**Table of densities of states near the Fermi level for crystals of three elements**

Calculations with PBEsol in VASP 6.6.1 were carried out for 15 crystals of three elements, and the resulting densities of states near the Fermi level are collected in the table. Unlike the other columns, the mean atomic mass is taken from the formula rather than from the calculations.

```
crystal,mean atomic mass (u),DOS within 0.2 eV of the Fermi level (states/eV per atom)
ZrHf2C3 (I4/mmm),81,0.14
Sc2InP3 (P-6m2),50,0.20
SrZn2N2 (P2/m),49,0.21
RuOsB4 (Pmm2),56,0.21
ZrGe5Sn4 (R3m),93,0.22
HfTiSi2 (P2_1/m),71,0.27
Ga2SbAs (Cm),84,0.35
CuPdP (P-62m),67,0.35
Zn4Bi2S (P4/mmm),102,0.38
Ta4VC5 (Immm),83,0.40
PtTeSe (P-3m1),134,0.40
GeSn2Sb (Cm),108,0.45
Al3Co4Ge (Pmmm),49,0.52
CoPO3 (P4mm),28,0.53
Sc4C3N (Pm-3m),29,0.58
```

The lowest density of states near the Fermi level is obtained for ZrHf2C3 (0.14 states/eV per atom) and the highest density of states near the Fermi level for Sc4C3N (0.58 states/eV per atom). No consistent tendency linking mean atomic mass to density of states near the Fermi level can be made out from these data.